# Computed distance to the site's neighbours, change in volume per atom and substitution energy for a set of iodine-doped crystals

Below are 6 iodine-doped crystals. For each one, unnamed-code calculations at the r2SCAN+D4 level give the distance to the site's neighbours, change in volume per atom and substitution energy shown.

| crystal | crystal structure | defect | mean distance to neighbours (Å) | change in volume (%) | substitution energy (eV) |
|---|---|---|---|---|---|
| Cd2TeSe | R3m | I-doped, −1.2% biaxial strain in the (0001) plane, cell of 28 atoms | 3.0314 | 1.14 | 0.56 |
| Sb3Te2 | R-3m | I-doped, cell of 65 atoms | 3.3943 | 0.91 | -0.74 |
| Cu3PSe4 | Pmn2_1 | I-doped, cell of 32 atoms | 2.6903 | 2.83 | 0.79 |
| Ga3InSeS3 | P3m1 | I-doped, cell of 32 atoms | 2.8398 | 1.72 | 1.71 |
| Bi2Te2S | R-3m | I-doped, cell of 35 atoms | 3.2491 | 1.33 | 0.10 |
| Li2Se | antifluorite | I-doped, cell of 48 atoms | 2.8914 | 1.97 | 2.51 |

The substitution energy and the distance to the site's neighbours mostly move in opposite directions: where the substitution energy is higher, the distance to the site's neighbours is usually smaller. I-doped Li2Se does not fit this tendency: its substitution energy is higher than that of I-doped Cu3PSe4 (2.51 eV against 0.79 eV), yet its distance to the site's neighbours is larger, 2.8914 Å against 2.6903 Å. The mean substitution energy is -0.03 eV for the 3 crystals that contain tellurium and 1.67 eV for the rest. I-doped Li2Se has the highest substitution energy in the table, 2.51 eV, and I-doped Sb3Te2 has the lowest, -0.74 eV. For the defect energies, we use neutral defects and exchange atoms with the pure elements.